### Calculated values for crystals that contain thorium, density of states near the Fermi level, longitudinal speed of sound and bulk modulus

For 7 crystals that contain thorium we calculated the density of states near the Fermi level, longitudinal speed of sound and bulk modulus with PBEsol, using the unnamed plane-wave code. The results are collected in the table below.

| crystal | structure | DOS within 0.2 eV of the Fermi level (states/eV per atom) | longitudinal speed of sound (km/s) | bulk modulus (GPa) |
|---|---|---|---|---|
| ThNi2Si2 | I4/mmm | 0.567 | 5.59 | 164.73 |
| ThCo2Si2 | I4/mmm | 0.748 | 5.57 | 163.83 |
| ThSi2 | P6/mmm | 0.521 | 4.83 | 117.49 |
| ThLuAl6 | P-6m2 | 0.247 | 4.98 | 85.20 |
| Th2Zn | I4/mcm | 1.115 | 3.24 | 75.69 |
| Th2Al | I4/mcm | 0.998 | 3.37 | 73.53 |
| Th3Na | Cu3Au type | 1.506 | 2.82 | 48.66 |

In most rows, a higher longitudinal speed of sound is paired with a higher bulk modulus. Treat this as a tendency, not a rule. A counterexample: ThLuAl6 (longitudinal speed of sound 4.98 km/s, bulk modulus 85.20 GPa) and ThSi2 (longitudinal speed of sound 4.83 km/s, bulk modulus 117.49 GPa). The longitudinal speed of sound of ThLuAl6 is higher, yet its bulk modulus is lower. Of the crystals listed, ThNi2Si2 has the highest bulk modulus (164.73 GPa) and Th3Na has the lowest bulk modulus (48.66 GPa). The mean bulk modulus is 148.68 GPa among the 3 crystals that contain silicon and 70.77 GPa among those that do not.